The table below lists the distance to the site's neighbours and change in volume per atom of 16 point defects in crystals that contain tungsten, calculated with MACE-MPA-0 in MACE 0.3.16.

```
crystal,crystal structure,defect,mean distance to neighbours (Å),change in volume (%)
RuWO5,Amm2,"5% N, +0.75% biaxial strain in the (100) plane",1.87,0.05
W4Si7Ge,Pm,7.14% In,2.72,2.17
Ba2ZnWO6,Fm-3m,"Ta-doped, cell of 40 atoms",2.02,0.21
CaWO4,I4_1/a,"Sc-doped, cell of 48 atoms",2.29,-2.93
Pt2WMo,Pmm2,12.5% Au,2.81,0.74
Al10WMo,P312,"Pb-doped, cell of 36 atoms",2.86,1.74
Al4W,I4/m,"Mo-doped, cell of 25 atoms",2.74,0.32
W2Si3Ge,Aem2,5.56% Al,2.66,0.48
WMoC2,Pmm2,12.5% B,2.21,1.11
W3MoO12,P4,4.17% N,1.79,1.38
Ir3WO8,Cmmm,"P-doped, cell of 24 atoms",2.11,4.07
Li2TiWO6,R3,"Ta-doped, cell of 40 atoms",2.02,0.20
ZrWC2,R-3m,"Hf-doped, cell of 28 atoms",2.29,-0.31
W3MoSi4Ge4,I4mm,12.5% In,2.77,2.34
NbWC,P4/nmm,"Ta-doped, cell of 24 atoms",2.24,-0.13
WSiC2,P6_3mc,25% Ga,1.98,2.61
```

Pb-doped Al10WMo has the largest distance to the site's neighbours in the set, at 2.86 Å, while the smallest distance to the site's neighbours belongs to W3MoO12 with 4.17% N, at 1.79 Å. The change in volume per atom and the distance to the site's neighbours appear to vary independently here.